Crystals of space group I4/mmm: formation energy and product of resistivity and mean free path

This table contains 15 crystals of space group I4/mmm together with their formation energy and product of resistivity and mean free path, each calculated with PBEsol as implemented in the unnamed code.

```
crystal   formation energy (eV/atom)  resistivity × mean free path (×10⁻¹⁶ Ω m²)
BaIn4                         −0.402                                       33.03
LaAu2Ge2                      −0.652                                       17.31
Hf2Cu                         −0.157                                       17.15
YAu2                          −0.874                                       15.49
Ti3Ru2                        −0.636                                       14.21
TaPd2                         −0.465                                       13.94
TaPt2                         −0.750                                       13.93
TaNi2                         −0.350                                       12.98
BaNi2As2                      −0.696                                       11.07
CaNi2Si2                      −0.696                                        9.30
Ta2CuRu                       −0.071                                        8.07
NiCu2Pt                       −0.055                                        6.82
Al3Ag                          0.009                                        6.71
Ta3W2                         −0.087                                        6.23
HfNb2CN2                      −1.155                                        6.17
```

Within this table, the product of resistivity and mean free path cannot be inferred from the formation energy. The two show no clear trend.